# Data on formation energy, density and volume per atom for crystals of space group Cm that contain carbon

Calculations with PBE in SIESTA supplied the formation energy, density and volume per atom shown here for 9 crystals of space group Cm that contain carbon.

| crystal | formation energy (eV/atom) | density (g/cm³) | volume per atom (Å³) |
|---|---|---|---|
| Na3LiC2O6 | -1.74 | 2.3 | 11.949 |
| ZrSi5Ge4C2 | 0.14 | 4.0 | 18.812 |
| Si4Ge5Sn2C | 0.26 | 4.4 | 22.587 |
| SiGe2C | 0.48 | 4.5 | 17.087 |
| SiSn2C | 0.40 | 5.6 | 20.607 |
| Ti3Ge3SnC | -0.10 | 5.9 | 17.188 |
| Zr3Nb3CN5 | -1.44 | 7.6 | 11.601 |
| SiPb2C | 0.53 | 8.2 | 22.935 |
| Hf2Ta3CN4 | -1.30 | 14.1 | 11.400 |

Values of volume per atom range from 11.400 Å³ for Hf2Ta3CN4 up to 22.935 Å³ for SiPb2C. In general, a larger volume per atom goes with a higher formation energy in this table. Consider Na3LiC2O6 and Hf2Ta3CN4. Although the volume per atom of Na3LiC2O6 is larger (11.949 Å³ against 11.400 Å³), its formation energy is lower: -1.74 eV/atom against -1.30 eV/atom.